## Computed ionisation energy and band gap for sheets that contain sulfur

Below are 6 sheets that contain sulfur with their ionisation energy and band gap. We computed them with LDA, using CP2K 2026.2. Geometries were taken from an earlier relaxation with rev-vdW-DF2.

```
crystal           form  ionisation energy (eV)  band gap (eV)
GePbS3        2 layers                   5.885            1.8
MnSnP2S6  single layer                   5.648            1.2
Sc2Ge2S5      2 layers                   6.279            0.9
MnBi2S4   single layer                   5.685            0.7
CrPS4         2 layers                   5.600            0.5
CrSBr     single layer                   5.984            0.3
```

Across the table, the ionisation energy ranges from 5.600 eV for CrPS4 to 6.279 eV for Sc2Ge2S5. There is no clear trend between ionisation energy and band gap among these crystals.